## Calculated mean nearest-neighbour distance, minimum optical phonon frequency and effective hole mass for crystals of space group Cmcm

VASP was used to calculate mean nearest-neighbour distance, minimum optical phonon frequency and effective hole mass at the PBE level for 7 crystals of space group Cmcm, and the table reports the values obtained.

\begin{tabular}{lrrr}
\hline
crystal & mean nearest-neighbour distance (Å) & min. optical phonon at Γ (cm⁻¹) & hole mass (mₑ) \\
\hline
NbAsO4 & 1.89 & -190 & 0.465 \\
BiAsO4 & 1.82 & -102 & 0.615 \\
K2AgSb & 3.16 & 52 & 1.322 \\
K2LiSb & 3.15 & 57 & 1.515 \\
K2CuAs & 2.89 & 62 & 1.670 \\
TaSbO5 & 1.91 & 49 & 2.551 \\
Na2WO4 & 1.95 & 33 & 4.032 \\
\hline
\end{tabular}

- Of all entries, K2CuAs has the highest minimum optical phonon frequency, 62 cm⁻¹, and NbAsO4 the lowest, -190 cm⁻¹.
- On the whole, minimum optical phonon frequency follows mean nearest-neighbour distance. Entries with a larger mean nearest-neighbour distance mostly show a higher minimum optical phonon frequency.
- Compare K2AgSb (mean nearest-neighbour distance 3.16 Å, minimum optical phonon frequency 52 cm⁻¹) with K2CuAs (mean nearest-neighbour distance 2.89 Å, minimum optical phonon frequency 62 cm⁻¹). Here the crystal with the larger mean nearest-neighbour distance has the lower minimum optical phonon frequency.
- For the subset of 3 crystals that contain arsenic, the average minimum optical phonon frequency is -77 cm⁻¹. The complementary subset averages 48 cm⁻¹.
- The mean nearest-neighbour distance is almost equal for NbAsO4 (1.89 Å) and TaSbO5 (1.91 Å). The minimum optical phonon frequency, however, differs clearly: -190 cm⁻¹ against 49 cm⁻¹.

Remark on the phonon table: frequencies below zero stand for imaginary modes, and a structure that has them is not stable in the given form.